# Crystals of space group Pm that contain phosphorus: lattice parameter a and lattice parameter b

Below are the lattice parameter a and lattice parameter b of 13 crystals of space group Pm that contain phosphorus. They come from PET-MAD-S 1.6+D3(BJ) calculations in UPET.

| crystal | a (Å) | b (Å) |
|---|---|---|
| Li2Mo6P3Cl3 | 8.2263 | 4.3573 |
| AlIn5P6 | 7.1009 | 4.1042 |
| GaIn3As3P | 5.9298 | 4.1760 |
| In3SbAsP | 7.5428 | 4.3358 |
| Ti2AsPCl2 | 5.8996 | 3.4529 |
| Al6SbAsP4 | 6.8742 | 3.9404 |
| Ga10SbAsP8 | 6.7502 | 3.8866 |
| Al5GaP6 | 6.6676 | 3.8517 |
| Ga6SbAsP4 | 6.8320 | 3.9277 |
| In6SbAsP4 | 7.3693 | 4.2376 |
| AlGa3SbAs2P | 5.7146 | 4.0248 |
| GaInAsP | 5.7500 | 4.0556 |
| AlInB6P4N4 | 5.4064 | 3.0192 |

The lattice parameter a ranges from 5.4064 Å for AlInB6P4N4 to 8.2263 Å for Li2Mo6P3Cl3. In most cases, a larger lattice parameter a goes with a larger lattice parameter b. An exception is Al6SbAsP4. Its lattice parameter a of 6.8742 Å is larger than the 5.9298 Å of GaIn3As3P. Its lattice parameter b of 3.9404 Å is smaller than the 4.1760 Å of GaIn3As3P. Along Al6SbAsP4 6.8742 Å, Ga6SbAsP4 6.8320 Å, In6SbAsP4 7.3693 Å, the lattice parameter a changes direction. The series differs in one element, which moves down its group.